## Calculated mean nearest-neighbour distance and surface energy of films with (100) faces

The table below lists the calculated mean nearest-neighbour distance and surface energy of 8 films with (100) faces. All values were obtained with PET-OMAD-S in UPET.

| crystal | crystal structure | film | mean nearest-neighbour distance (Å) | surface energy (J/m²) |
|---|---|---|---|---|
| NbW2CN2(100) | C2 | 12.1 Å | 2.12 | 3.11 |
| TaNbAsP(100) | Imm2 | 5.0 Å | 2.48 | 2.59 |
| BaAl4(100) | I4/mmm | 6.8 Å | 2.82 | 0.79 |
| In3AsP2(100) | I-4m2 | 8.4 Å | 2.54 | 0.63 |
| CuTe2I(100) | P2_1/c | 7.9 Å | 2.55 | 0.50 |
| In3Sb2P(100) | I-4m2 | 4.5 Å | 2.65 | 0.41 |
| Zn5TeSe2S2(100) | Imm2 | 8.0 Å | 2.36 | 0.37 |
| ZnCd4Se3S2(100) | Imm2 | 8.3 Å | 2.44 | 0.36 |

Across these crystals, knowing the surface energy says little about the mean nearest-neighbour distance. Of all the entries, BaAl4(100) reaches the largest mean nearest-neighbour distance, 2.82 Å, whereas NbW2CN2(100) shows the smallest, 2.12 Å.